Below are 6 platinum-doped crystals that contain sulfur. The change in volume per atom and substitution energy shown for them are r2SCAN+rVV10 results from the unnamed code.

| crystal | crystal structure | defect | change in volume (%) | substitution energy (eV) |
|---|---|---|---|---|
| Sb2S3 | Pnma | Pt-doped, cell of 40 atoms | −1.7 | 1.065 |
| HgS | zinc blende | Pt-doped, cell of 32 atoms | −1.4 | 1.518 |
| SnS2 | CdI2 type | Pt-doped, cell of 27 atoms | −1.3 | 0.018 |
| Cu2ZnSnS4 | I-4 | Pt-doped, cell of 32 atoms | 0.0 | 2.483 |
| ZnS | P6_3mc | Pt-doped, cell of 32 atoms | 0.3 | 3.313 |
| MoS2 | P6_3/mmc | Pt-doped, cell of 24 atoms | 1.8 | 4.696 |

In the table, Pt-doped MoS2 has the largest change in volume per atom. That value is 1.8 %. At the other end sits Pt-doped Sb2S3, with −1.7 %. Put the change in volume per atom next to the substitution energy. Where the change in volume per atom is larger, the substitution energy is mostly higher as well. Pt-doped SnS2 and Pt-doped Sb2S3 break the pattern. The change in volume per atom of Pt-doped SnS2 is larger: −1.3 % against −1.7 %. But its substitution energy is lower: 0.018 eV against 1.065 eV.